**Net spin moment per atom and formation energy in crystals that contain chromium**

Below are net spin moment per atom and formation energy for 8 crystals that contain chromium. The values come from PBEsol calculations run in VASP.

```
crystal,net moment per atom (μB),formation energy (eV/atom)
Cr4Sn2CN (P-3m1),0.39,-0.14
Zr4CrN5 (I4/m),0.27,-1.63
Li2CrSe2 (P-4m2),0.80,-0.72
Zr5CrN6 (Pmmm),0.21,-1.70
KCrAs (P4/nmm),0.00,-0.19
MnCrFe8Si2B4 (I4/m),0.85,-0.41
CrSbO3 (R3c),0.00,-1.61
MnCr2B2 (P4/mbm),0.18,-0.49
```

Across these crystals, formation energy does not follow net spin moment per atom in any clear way.